Single layers: band gap, electron affinity and ionisation energy

Here are band gap, electron affinity and ionisation energy for 10 single layers. None of these are measured. They were calculated with PBE0@PBE in GPAW 26.7.0. The structures used here come from an earlier relaxation with PBE+D3(BJ).

| crystal | band gap (eV) | electron affinity (eV) | ionisation energy (eV) |
|---|---|---|---|
| HfSe2 | 1.978 | 4.3 | 6.29 |
| Hf2Se3S | 2.003 | 4.4 | 6.41 |
| Zr2HfSe6 | 1.906 | 4.4 | 6.28 |
| TaIrS4 | 1.972 | 4.7 | 6.65 |
| AlGaCl6 | 6.107 | 3.2 | 9.28 |
| LiBiBr2Cl2 | 4.598 | 3.1 | 7.66 |
| Bi2Te2Se | 1.957 | 4.0 | 6.00 |
| YIO | 5.307 | 1.9 | 7.25 |
| Na2SnH6O6 | 6.387 | 1.4 | 7.78 |
| WSe2 | 2.869 | 2.8 | 5.70 |

Sort the crystals by band gap. The electron affinity then mostly falls along the list. So a larger band gap tends to go with a smaller electron affinity. The tendency does not hold for Hf2Se3S and Bi2Te2Se. The band gap is 2.003 eV for Hf2Se3S and 1.957 eV for Bi2Te2Se. The electron affinity is 4.4 eV for Hf2Se3S and 4.0 eV for Bi2Te2Se, so larger for Hf2Se3S. AlGaCl6 versus WSe2 is likewise an exception. Band gap: 6.107 eV for AlGaCl6, 2.869 eV for WSe2. So AlGaCl6 has the larger band gap. Electron affinity: 3.2 eV for AlGaCl6, 2.8 eV for WSe2. So its electron affinity is larger. Consider the 3 crystals that contain hafnium. On average their electron affinity is 4.4 eV. The remaining crystals average 3.0 eV.